The table lists shear modulus and elastic constant C11 for 11 crystals that contain aluminium, calculated at the EAM level with LAMMPS 22 Jul 2025.

```
crystal,shear modulus (GPa),C11 (GPa)
AlCuPt6 (P4/mmm),68,322.00
Al2Co5Pt (R-3m),54,290.54
AlMo2 (fluorite),31,204.31
AlPd3 (Cu3Au type),43,188.63
AlCu7Ag8 (P3m1),32,161.04
Al2NiCuPt (P3m1),35,160.56
Al5Ni (R-3c),40,148.16
Al3Cu (P-3m1),29,147.76
Al4NiCu2 (R3m),28,127.48
Al3Ag (I4/mmm),27,123.05
Al6NiCuPt2 (P3m1),12,105.66
```

Shear modulus and elastic constant C11 tend to increase together across the table. An exception is Al5Ni: its shear modulus is higher than that of AlMo2 (40 GPa against 31 GPa), yet its elastic constant C11 is lower (148.16 GPa against 204.31 GPa). The shear modulus is highest for AlCuPt6, at 68 GPa, and lowest for Al6NiCuPt2, at 12 GPa.